This table holds the shortest interatomic distances of 6 crystals that contain gallium, calculated with PBE+D3(BJ) in the unnamed plane-wave code. I did not calculate the mean atomic mass. It is fixed by the formula of each crystal.

```
crystal           shortest distance (Å)  mean atomic mass (u)
GaSb (rock salt)                  2.856                  95.7
GaAs (rock salt)                  2.658                  72.3
GaSe (P6_3/mmc)                   2.444                  74.3
GaS (P6_3/mmc)                    2.341                  50.9
BaGaSnH (P3m1)                    1.737                  81.7
GaSe (R3m)                        2.444                  74.3
```

In this set, knowing the shortest interatomic distance of a crystal tells me little about its mean atomic mass. Of all entries, GaSb comes out with the largest shortest interatomic distance (2.856 Å). The smallest shortest interatomic distance is that of BaGaSnH, at 1.737 Å.